### Project table of crystals of space group Cm that contain sulfur with minimum direct gaps

We ran SCAN calculations in GPAW on 6 crystals of space group Cm that contain sulfur and collected their minimum direct gaps in the table below. The atomic positions and cell shapes used here were obtained earlier with PBE+D3(BJ). No calculation is needed for the mean atomic mass: it follows from the chemical formula.

```
crystal,minimum direct gap (eV),mean atomic mass (u)
In4Te2SeS,0.551,103.19
Bi2Sb2Te2SeS3,0.572,109.18
In3Se2S,0.718,89.08
Ga4Te2SeS,0.719,80.64
Mo3SeS5,1.030,58.57
Ga3Se2S,1.423,66.53
```

Where the mean atomic mass is higher, the minimum direct gap is usually smaller. Take Bi2Sb2Te2SeS3 (mean atomic mass 109.18 u, minimum direct gap 0.572 eV) and In4Te2SeS (mean atomic mass 103.19 u, minimum direct gap 0.551 eV). The first has the higher mean atomic mass, but its minimum direct gap is larger, which goes against the trend.